Crystals that contain arsenic: calculated formation energies

For this exercise we took 7 crystals that contain arsenic and calculated their formation energies with PBE, using Quantum ESPRESSO. The results are in the table. The mean atomic mass in the table was not a result of the calculations. It followed directly from the chemical formula.

| crystal | structure | formation energy (eV/atom) | mean atomic mass (u) |
|---|---|---|---|
| Al3Ga2As2P3 | Imm2 | -0.49 | 46.3 |
| MgCuAs | P4/nmm | -0.35 | 54.3 |
| GaAs | Pa-3 | -0.20 | 72.3 |
| Al8Bi2Sb3As3 | Fmm2 | -0.20 | 76.5 |
| GaIn2As2N | Imm2 | -0.03 | 77.2 |
| In4As2PN | Cm | -0.04 | 81.8 |
| In4Sb2AsP | P1 | -0.15 | 101.1 |

Of all the crystals, GaIn2As2N had the highest formation energy (-0.03 eV/atom), while Al3Ga2As2P3 had the lowest (-0.49 eV/atom). When we sorted the crystals by mean atomic mass, the formation energy mostly rose along with it: where the mean atomic mass was higher, the formation energy was usually higher too. The trend breaks for In4Sb2AsP and GaIn2As2N. Although the mean atomic mass of In4Sb2AsP is higher (101.1 u, compared with 77.2 u for GaIn2As2N), the formation energy of In4Sb2AsP is lower (-0.15 eV/atom, compared with -0.03 eV/atom). It was also useful to average by group. For the 3 crystals that contain indium, the mean formation energy came to -0.07 eV/atom, compared with -0.31 eV/atom for the remaining crystals.

Whether all of these crystals can be made was not something these calculations revealed. Some of them are found only on paper.